### Boron interstitials: maximum shift of a host atom and defect formation energy

For 10 boron interstitials, the table lists maximum shift of a host atom and defect formation energy as calculated at the SevenNet-l3i5 level in SevenNet.

```
crystal,crystal structure,defect,max. shift of a host atom (Å),defect formation energy (eV)
Hf4CS2N,P-3m1,"B interstitial, cell of 33 atoms",1.30,1.6
FeNi,P4/mmm,"B interstitial, cell of 33 atoms",0.12,0.3
La5Bi3,P6_3/mcm,"B interstitial, cell of 33 atoms",0.19,-0.2
MnB2,P6/mmm,"B interstitial, cell of 25 atoms",0.46,1.1
Ru,hcp,"B interstitial, cell of 37 atoms",0.12,0.8
Ni,I4/mmm,"B interstitial, +1.5% biaxial strain in the (001) plane, cell of 28 atoms",0.13,-0.4
Al4Ga,C2/m,"B interstitial, cell of 36 atoms",0.15,0.7
OsO2,rutile,"B interstitial, cell of 25 atoms",0.34,1.3
EuB6,Pm-3m,"B interstitial, cell of 29 atoms",0.77,3.3
ZrSi2,Cmcm,"B interstitial, cell of 31 atoms",0.23,1.3
```

As a rule, a larger maximum shift of a host atom goes with a higher defect formation energy in this table, with some exceptions. The B interstitial in La5Bi3 goes against this. Its maximum shift of a host atom is larger than that of the B interstitial in Ru (0.19 Å against 0.12 Å), yet its defect formation energy is lower (-0.2 eV against 0.8 eV).